Films that contain oxygen: ionisation energy and minimum direct gap

This table collects calculated ionisation energy and minimum direct gap for 9 films that contain oxygen, obtained with PBE+D3(BJ) in SIESTA.

```json
[
  {"crystal": "Ba2SO(11-20)", "crystal structure": "R-3m", "film": "6.2 Å", "ionisation energy (eV)": 2.79, "minimum direct gap (eV)": 1.7},
  {"crystal": "Li2O(110)", "crystal structure": "antifluorite", "film": "8.2 Å", "ionisation energy (eV)": 4.80, "minimum direct gap (eV)": 3.7},
  {"crystal": "BaBiBrO2(100)", "crystal structure": "I4mm", "film": "8.1 Å", "ionisation energy (eV)": 4.81, "minimum direct gap (eV)": 1.9},
  {"crystal": "Ag2O(111)", "crystal structure": "Pn-3m", "film": "11.1 Å", "ionisation energy (eV)": 4.97, "minimum direct gap (eV)": 0.4},
  {"crystal": "MgZnO2(10-10)", "crystal structure": "R-3m", "film": "3.5 Å", "ionisation energy (eV)": 5.11, "minimum direct gap (eV)": 1.5},
  {"crystal": "La2O3(0001)", "crystal structure": "P-3m1", "film": "5.9 Å", "ionisation energy (eV)": 5.51, "minimum direct gap (eV)": 4.1},
  {"crystal": "KCaCO3F(11-20)", "crystal structure": "P-6m2", "film": "10.2 Å", "ionisation energy (eV)": 5.56, "minimum direct gap (eV)": 4.4},
  {"crystal": "ZnCdO2(11-20)", "crystal structure": "R3m", "film": "6.7 Å", "ionisation energy (eV)": 5.66, "minimum direct gap (eV)": 1.1},
  {"crystal": "GaInO3(0001)", "crystal structure": "R-3", "film": "9.4 Å", "ionisation energy (eV)": 6.53, "minimum direct gap (eV)": 1.7}
]
```

The ionisation energy does not follow the minimum direct gap in any clear way for these crystals.